## The density, formation energy and volume per atom of crystals of space group R-3m that contain carbon as calculated

Below are 9 crystals of space group R-3m that contain carbon with their density, formation energy and volume per atom. All values are calculated, with PBE in VASP.

```
crystal   density (g/cm³)  formation energy (eV/atom)  volume per atom (Å³)
Ti7CN6              5.285                       -1.63                   9.7
Hf4TiC5            11.284                       -0.96                  12.1
Zr5Al2C3            5.464                       -0.77                  16.6
Hf5CN4             13.460                       -1.63                  11.8
Hf8C5              12.405                       -0.83                  15.3
B4C3                2.959                        0.23                   6.4
Al6C3N2             2.990                       -0.52                  11.4
Ta3Al4C6            8.146                       -0.33                  11.3
Nb3Al4C6            5.155                       -0.32                  11.4
```

I would point to B4C3 and Al6C3N2, whose density is 2.959 g/cm³ and 2.990 g/cm³, nearly the same, while the formation energy is 0.23 eV/atom for B4C3 and -0.52 eV/atom for Al6C3N2. Where the density is higher, the formation energy tends to be lower. The tendency does not hold for Hf8C5 and Ti7CN6. The density of Hf8C5 is higher (12.405 g/cm³ against 5.285 g/cm³), but its formation energy (-0.83 eV/atom) is higher than that of Ti7CN6 (-1.63 eV/atom). The 3 crystals that contain nitrogen have a mean formation energy of -1.26 eV/atom, the others one of -0.50 eV/atom. Volumes from PBE are usually slightly larger than measured ones, which makes the densities slightly too low.